### Record of volume per atom, maximum atomic spin moment and elastic constant C11 for crystals of space group Fm-3m

Runs in Quantum ESPRESSO 7.5 with PBE gave the volume per atom, maximum atomic spin moment and elastic constant C11 of the 9 crystals of space group Fm-3m listed in the table.

| crystal | volume per atom (Å³) | max. spin moment of an atom (μB) | C11 (GPa) |
|---|---|---|---|
| K2ReI6 | 42.377 | 2.1 | 13 |
| K2ReBr6 | 33.531 | 1.9 | 16 |
| K2ReCl6 | 28.292 | 1.8 | 19 |
| Cs2NaCrF6 | 17.260 | 2.4 | 49 |
| ZrNiF6 | 16.450 | 1.7 | 192 |
| HfNiF6 | 16.340 | 1.7 | 199 |
| MnFePd6 | 14.892 | 3.9 | 214 |
| K2NaCrF6 | 14.863 | 2.4 | 86 |
| TiNiF6 | 14.718 | 1.7 | 203 |

The highest elastic constant C11 in the table was found for MnFePd6, at 214 GPa. The lowest elastic constant C11 was that of K2ReI6, at 13 GPa. The table showed a tendency for the volume per atom to be smaller in crystals whose elastic constant C11 was higher. HfNiF6 and K2NaCrF6 were one exception. Although HfNiF6 had the higher elastic constant C11 (199 GPa, against 86 GPa for K2NaCrF6), its volume per atom of 16.340 Å³ was larger than the 14.863 Å³ of K2NaCrF6.